All 6 crystals that contain indium in the table were calculated in the unnamed code with PBEsol, and the density, formation energy, volume per atom and degree of spin polarisation near the Fermi level given are the resulting values.

```
crystal,structure,density (g/cm³),formation energy (eV/atom),volume per atom (Å³),degree of spin polarisation (%)
InFeAgPd,F-43m,10.05,0.02,15.9,50.96
InFe3Cu4,Pmmm,9.01,0.16,12.4,69.41
InFe3Ir4,Pmmm,15.52,0.13,14.1,50.71
InFe3Rh4,Pmmm,10.40,-0.05,13.8,78.99
MnInAgPd,F-43m,9.75,-0.11,16.4,31.23
InAgPdRe,F-43m,12.94,0.52,16.5,1.14
```

On the whole, crystals with a larger volume per atom have a lower degree of spin polarisation near the Fermi level, though the trend is not strict. One exception is InFeAgPd against InFe3Ir4: InFeAgPd has the larger volume per atom (15.9 Å³ against 14.1 Å³), yet its degree of spin polarisation near the Fermi level is higher, at 50.96 % compared with 50.71 %.

The 3 crystals that contain palladium have a mean degree of spin polarisation near the Fermi level of 27.78 %, compared with 66.37 % for the rest. In this set, InAgPdRe has the lowest degree of spin polarisation near the Fermi level, at 1.14 %, and InFe3Rh4 the highest degree of spin polarisation near the Fermi level, at 78.99 %.